## A table of band gaps for crystals that contain carbon

This table lists the band gaps of 10 crystals that contain carbon. The values were calculated with r2SCAN in Quantum ESPRESSO. These calculations start from structures that had already been relaxed with PBEsol. The mean atomic mass is not a calculated result. It follows directly from the chemical formula.

| crystal | band gap (eV) | mean atomic mass (u) |
|---|---|---|
| Be2C (antifluorite) | 1.44 | 10 |
| Al2CO (P-6m2) | 2.30 | 20 |
| Na2Mg2CS (P4mm) | 1.07 | 23 |
| ZnCO3 (R-3c) | 4.42 | 25 |
| VAlC2 (P6_3mc) | 0.71 | 25 |
| ZrTiC2 (P6_3mc) | 0.00 | 41 |
| NbRu4MoC6 (P-6m2) | 0.00 | 55 |
| TaNb2C3 (P-6m2) | 0.00 | 67 |
| ZrHfC2 (P4/mmm) | 0.00 | 73 |
| ZrTaC2 (R-3m) | 0.00 | 74 |

Most crystals with a higher mean atomic mass show a smaller band gap. This does not have to hold for every pair. Comparing ZnCO3 and Be2C shows an exception. The mean atomic mass is higher for ZnCO3 (25 u) than for Be2C (10 u). The band gap, however, is larger for ZnCO3 (4.42 eV) than for Be2C (1.44 eV). The mean band gap differs between two groups. It is 0.00 eV for the 3 crystals that contain zirconium. It is 1.42 eV for the others.